The table below gives densities of states near the Fermi level for 9 crystals of space group R-3m, calculated with LDA using SIESTA 5.4.2. The atomic positions and cell shapes were taken from a prior relaxation with PBE. The mean atomic mass in the table is not a result of the calculations. It follows directly from the formula.

```
crystal    mean atomic mass (u)  DOS within 0.2 eV of the Fermi level (states/eV per atom)
Hf5C2N3                      96                                                      0.224
ZrHf3N4                      85                                                      0.287
Ni3Sb                        74                                                      1.621
TaNb3C2N2                    64                                                      0.408
Zr4HfN5                      61                                                      0.341
YZrS2                        61                                                      0.476
TiVC2                        31                                                      0.415
MgAl4                        26                                                      0.427
Al2CuB6                      20                                                      0.163
```

In this table the mean atomic mass and the density of states near the Fermi level show no clear relation. The density of states near the Fermi level ranges from 0.163 states/eV per atom for Al2CuB6 to 1.621 states/eV per atom for Ni3Sb.